PET-OMat-S calculations performed in UPET 0.3.1 provide the distance to the site's neighbours and change in volume per atom of the 10 point defects in crystals that contain germanium collected here.

```
crystal     crystal structure                      defect  mean distance to neighbours (Å)  change in volume (%)
Si3GeSn2N8                 Pm  In-doped, cell of 28 atoms                           2.0728                 -0.09
Si3Ge                    Pmma                       25% P                           2.3493                 -1.99
PdPt3Si3Ge                 Pm                    16.7% Ga                           2.7038                  0.91
SiGe5N8                   I-4   O-doped, cell of 28 atoms                           1.9332                  0.22
GeSeS                      Cc                      25% Ga                           2.3849                 -3.93
WSiGe                    I4mm                    11.1% Al                           2.6893                 -0.13
LaAl2Ge2                P-3m1  In-doped, cell of 30 atoms                           2.7106                  1.69
Hf3Ge3N8                   R3   S-doped, cell of 28 atoms                           2.4047                  4.25
Ge7C                    P-3m1                     16.7% B                           2.2747                  0.05
SiGe3O8                  Cmmm  Sb-doped, cell of 48 atoms                           1.9779                  2.84
```

- With 2.7106 Å, In-doped LaAl2Ge2 has the largest distance to the site's neighbours of all entries, whereas the distance to the site's neighbours of O-doped SiGe5N8, 1.9332 Å, is the smallest.
- The change in volume per atom shows no systematic dependence on the distance to the site's neighbours for these crystals.
- Although the distance to the site's neighbours of GeSeS with 25% Ga, 2.3849 Å, is almost equal to that of S-doped Hf3Ge3N8, 2.4047 Å, their changes in volume per atom differ clearly, at -3.93 % and 4.25 %.